Using MACE with MACE-MPA-0, I obtained Debye temperature and volume per atom for 9 crystals that contain phosphorus. These are listed in the table.

| crystal | structure | elastic Debye temperature (K) | volume per atom (Å³) |
|---|---|---|---|
| Na6SbPS8 | P-4 | 165 | 23.07 |
| Ta4PBr | P4mm | 208 | 19.75 |
| Mg3AsP | P-3m1 | 274 | 20.79 |
| Al2Ga2InAs4P | Cm | 312 | 24.01 |
| AlIn3P3N | P3m1 | 328 | 22.03 |
| Al2InP2N | Pm | 404 | 18.38 |
| CsNiP3O9 | R3 | 406 | 16.58 |
| TaVP2 | Imm2 | 535 | 14.39 |
| B5P4N | R3m | 814 | 10.50 |

I find the highest Debye temperature for B5P4N (814 K) and the lowest for Na6SbPS8 (165 K). Crystals with a higher Debye temperature mostly have a smaller volume per atom. An exception is Al2Ga2InAs4P: its Debye temperature (312 K) is higher than that of Ta4PBr (208 K), yet its volume per atom (24.01 Å³) is larger than that of Ta4PBr (19.75 Å³). For the 3 crystals that contain nitrogen, the Debye temperature averages 515 K. For all other crystals in the table it averages 317 K.